# Calculated ionisation energy and electron affinity of films that contain phosphorus

The ionisation energy and electron affinity of 10 films that contain phosphorus are listed in the table below. All values were calculated with LDA in SIESTA. The crystal structures had previously been relaxed with PBE.

| crystal | crystal structure | film | ionisation energy (eV) | electron affinity (eV) |
|---|---|---|---|---|
| Li2Zn2AsP(11-20) | R3m | 4.1 Å | 4.37 | 2.634 |
| Al2GaAsP2(11-20) | P3m1 | 5.9 Å | 5.52 | 5.137 |
| Al2InP2N(11-20) | P3m1 | 7.5 Å | 5.39 | 4.239 |
| Al5As2P3(11-20) | R3m | 5.9 Å | 5.50 | 5.203 |
| K4BeAsP(11-20) | R3m | 8.5 Å | 2.44 | 2.254 |
| In3As2P(11-20) | P3m1 | 8.6 Å | 5.17 | 4.243 |
| Al6SbAs4P(010) | Cm | 6.1 Å | 5.22 | 5.158 |
| Al2PN(11-20) | P3m1 | 7.0 Å | 5.40 | 3.939 |
| Na2InCuP2(001) | – | 7 Å, Na at the surface | 2.13 | 1.962 |
| Ca4AsPI2(010) | C2/m | 4.4 Å | 3.89 | 2.089 |

In most cases, the electron affinity is larger where the ionisation energy is higher. One deviation is seen for Al2PN(11-20) compared with In3As2P(11-20): the ionisation energy is higher for Al2PN(11-20) (5.40 eV) than for In3As2P(11-20) (5.17 eV), whereas the electron affinity of Al2PN(11-20) (3.939 eV) is smaller than that of In3As2P(11-20) (4.243 eV). The largest electron affinity in the table is found for Al5As2P3(11-20) (5.203 eV), and the smallest electron affinity for Na2InCuP2(001) (1.962 eV). Averaged over the 5 crystals that contain aluminium, the electron affinity is 4.735 eV. For the other crystals, the average is 2.636 eV.